Crystals of space group P4mm: volumes per atom

Using LDA in SIESTA 5.4.2, we calculated the volumes per atom of 17 crystals of space group P4mm, and the results are listed below. Mean atomic mass needs no calculation of the crystal. It is fixed by the formula. Keep in mind that a calculation like this cannot show whether each crystal can be made. Some are known only on paper.

```
crystal       volume per atom (Å³)  mean atomic mass (u)
Sr2SnPbO6                   14.340                  59.7
Cr2Cu6BrClO8                11.872                  40.5
KNbO3                       12.446                  36.0
CaSnO3                      13.191                  41.4
MgGeO3                      11.041                  29.0
WMoSi2Ge2                   13.936                  80.2
TaWSi2Ge2                   14.382                  94.4
Al3NiPtRh                   12.817                  72.9
SnPb3O4                     18.810                 100.5
TiTaV2Ge2                   14.514                  79.3
Li2Be2SiS                   13.029                  15.3
Li2Be2GeS                   13.250                  22.8
Al3NiCuPt                   12.596                  66.4
Ag3Au2Pd3                   15.407                 129.6
SrPbO2                      16.715                  81.7
Li2Be2CS                     9.873                  12.7
Ca2GeSnF8                   13.066                  35.3
```

Crystals with a larger volume per atom tend to have a higher mean atomic mass as well, though there are exceptions. Exceptions exist. Take Li2Be2GeS: its volume per atom, 13.250 Å³, is larger than that of Al3NiCuPt, 12.596 Å³. Yet its mean atomic mass, 22.8 u, is lower than that of Al3NiCuPt, 66.4 u. Likewise, the volume per atom of Li2Be2SiS (13.029 Å³) is larger than that of Cr2Cu6BrClO8 (11.872 Å³), yet the mean atomic mass of Li2Be2SiS is lower, at 15.3 u against 40.5 u. Of all entries, SnPb3O4 has the largest volume per atom at 18.810 Å³, and Li2Be2CS has the smallest volume per atom at 9.873 Å³. A mean volume per atom of 16.622 Å³ applies to the 3 crystals that contain lead, against 12.959 Å³ for all other entries. Al3NiPtRh and Li2Be2SiS have nearly the same volume per atom (12.817 Å³ and 13.029 Å³), but their mean atomic mass differs clearly: 72.9 u against 15.3 u.